This table holds calculated band gaps for 21 crystals that contain indium. The method was HSE06@PBE, and the program GPAW. The structures used were those relaxed previously with r2SCAN, a separate method. The mean atomic mass in the table is not a result of the calculations. It follows directly from the chemical formula.

\begin{tabular}{lrrr}
\hline
crystal & structure & mean atomic mass (u) & band gap (eV) \\
\hline
Li3InF6 & Fm-3m & 25 & 7.0 \\
In2Si2O7 & Fd-3m & 36 & 3.7 \\
InHO2 & Pmn2\_1 & 37 & 3.5 \\
Al3Ga2InN6 & Pm & 35 & 3.1 \\
ZnIn2S4 & Aem2 & 60 & 2.5 \\
Al3InS6 & Cm & 39 & 2.4 \\
ZnIn2S4 & Ama2 & 60 & 2.4 \\
Al5InP6 & C222 & 36 & 2.3 \\
Al3In3AsP5 & Cm & 55 & 2.2 \\
RbIn2AgBr8 & P-1 & 89 & 2.0 \\
Ga5InN6 & P3m1 & 46 & 1.9 \\
AlInAsP & P3m1 & 62 & 1.9 \\
Ga6In2SbAsP6 & P1 & 64 & 1.4 \\
AlIn3N4 & Pm & 53 & 1.3 \\
In2ICl & P4/mmm & 98 & 1.3 \\
In2BN3 & P3m1 & 47 & 1.2 \\
Al8In2Sb4AsP5 & Cm & 58 & 1.2 \\
GaInAg2Se4 & I-4 & 90 & 1.1 \\
Al2In2SbAs3 & Pm & 79 & 1.0 \\
GaIn2SbP2 & Imm2 & 81 & 1.0 \\
Ga2InSb2P & Imm2 & 88 & 0.8 \\
\hline
\end{tabular}

As a tendency, the crystals whose band gap is larger show a lower mean atomic mass. One departure from this concerns RbIn2AgBr8 and In2BN3. Although the band gap of RbIn2AgBr8 is larger, at 2.0 eV against 1.2 eV, its mean atomic mass is higher, at 89 u against 47 u. Of all entries, Li3InF6 has the largest band gap (7.0 eV) and Ga2InSb2P the smallest (0.8 eV).

Whether each of these crystals can actually be prepared is not established by such calculations. Some are known only as computed structures.